I computed Fermi velocity and density of states near the Fermi level for 7 crystals that contain rhodium with LDA, using Elk 10.4.9. The results are in the table. Before computing the values, I relaxed the structures with PBE. The mean atomic mass is not computed. I derived it from the formula.

```
crystal   structure  mean Fermi velocity (×10⁵ m/s)  mean atomic mass (u)  DOS within 0.2 eV of the Fermi level (states/eV per atom)
Co2Rh     CdI2 type                             2.6                    74                                                       2.40
FeRh      CsCl type                             2.9                    79                                                       1.09
RhW       CsCl type                             3.9                   143                                                       1.73
CoRhBiAs       P3m1                             4.4                   111                                                       0.72
NiRhBiAs       P3m1                             5.0                   111                                                       0.69
NbRh         P4/mmm                             6.0                    98                                                       0.84
RhW          P4/mmm                             7.3                   143                                                       0.49
```

A higher Fermi velocity tends to go with a lower density of states near the Fermi level, though not in every case. One exception: RhW (CsCl type) has a higher Fermi velocity than FeRh, 3.9 ×10⁵ m/s against 2.9 ×10⁵ m/s, but its density of states near the Fermi level is higher, 1.73 states/eV per atom against 1.09 states/eV per atom. The density of states near the Fermi level ranges from 0.49 states/eV per atom for RhW (P4/mmm) to 2.40 states/eV per atom for Co2Rh.